Calculated shear modulus and formation energy for crystals that contain nitrogen

The table below lists shear modulus and formation energy for 11 crystals that contain nitrogen, calculated with PET-MAD-S 1.6 in UPET.

| crystal | shear modulus (GPa) | formation energy (eV/atom) |
|---|---|---|
| K2Na2Pb2PN3 (Fmm2) | 12.2 | 0.292 |
| In3SbAsN (P3m1) | 21.4 | 0.027 |
| In4AsN3 (P-43m) | 41.4 | -0.011 |
| B4P3N (R3m) | 141.4 | -0.345 |
| MgGeN2 (R3m) | 82.1 | -0.544 |
| Mg2ZnC3N6 (C2/m) | 42.2 | -0.596 |
| MgGa2GeN4 (Pmm2) | 98.2 | -0.638 |
| Mg2AuN (R3m) | 45.7 | -0.706 |
| Ti3InN4 (Pm-3m) | 142.2 | -1.259 |
| Sc6AlIn3N10 (Pm) | 131.1 | -1.425 |
| ScAl3N4 (Pm-3m) | 203.4 | -1.523 |

The formation energy is highest for K2Na2Pb2PN3, with 0.292 eV/atom, and lowest for ScAl3N4, with -1.523 eV/atom. Crystals with a higher shear modulus tend to have a lower formation energy, though not in every case. Compare B4P3N and Mg2AuN: shear modulus 141.4 GPa and 45.7 GPa, formation energy -0.345 eV/atom and -0.706 eV/atom. Here the crystal with the higher shear modulus has the higher formation energy, against the trend. Although B4P3N and Ti3InN4 share nearly the same shear modulus (141.4 GPa, 142.2 GPa), they differ clearly in formation energy (-0.345 eV/atom, -1.259 eV/atom).